The table below lists the density of states near the Fermi level and distance to the site's neighbours of 18 point defects in crystals that contain tungsten, all calculated with PBEsol in VASP 6.6.1.

```
crystal    crystal structure                      defect  DOS within 0.4 eV of the Fermi level (states/eV per atom)  mean distance to neighbours (Å)
W4MoN5                 P-6m2  Bi-doped, cell of 40 atoms                                                        0.4                           2.9700
W3MoSi8                 Cmmm  Al-doped, cell of 24 atoms                                                        0.2                           2.6305
TiWC                    P3m1  Mg-doped, cell of 27 atoms                                                        0.5                           2.2070
WMoSi3Ge                  Cm                      25% As                                                        0.2                           2.6624
W2C                    P-31m                    16.7% Ti                                                        0.4                           2.1004
WO2                   rutile                     12.5% N                                                        0.3                           1.9417
WMoN2                   P3m1                    12.5% Ta                                                        0.4                           2.1515
W3Mo2P3C2               P3m1                    16.7% Ta                                                        0.3                           2.3625
Ti2NbWO8                  Pm                     12.5% F                                                        0.5                           2.1483
GaW3                   Pm-3n  Pb-doped, cell of 32 atoms                                                        0.4                           2.8554
HfWO4                   Cmmm  In-doped, cell of 24 atoms                                                        0.5                           2.1805
TaW3Si8                 Cmmm  Sn-doped, cell of 36 atoms                                                        0.2                           2.7122
Ti3WC4                  R-3m   B-doped, cell of 32 atoms                                                        0.3                           2.1846
W3Mo                    Cmmm                    16.7% Zr                                                        0.6                           2.8262
W2Si3Ge                 P2/m  Sb-doped, cell of 24 atoms                                                        0.2                           2.7289
W2SiGeO8                Cmmm                     6.25% N                                                        0.2                           1.7662
CrW2MoN4               P-3m1  Ni-doped, cell of 32 atoms                                                        0.5                           2.1316
TaW3C4                  Pmm2  Se-doped, cell of 32 atoms                                                        0.3                           2.3748
```

The distance to the site's neighbours is largest for Bi-doped W4MoN5, at 2.9700 Å, and smallest for W2SiGeO8 with 6.25% N, at 1.7662 Å. Knowing the density of states near the Fermi level of a crystal here tells us little about its distance to the site's neighbours. Averaged over the 4 crystals that contain oxygen, the distance to the site's neighbours is 2.0092 Å. For the remaining crystals the average is 2.4927 Å.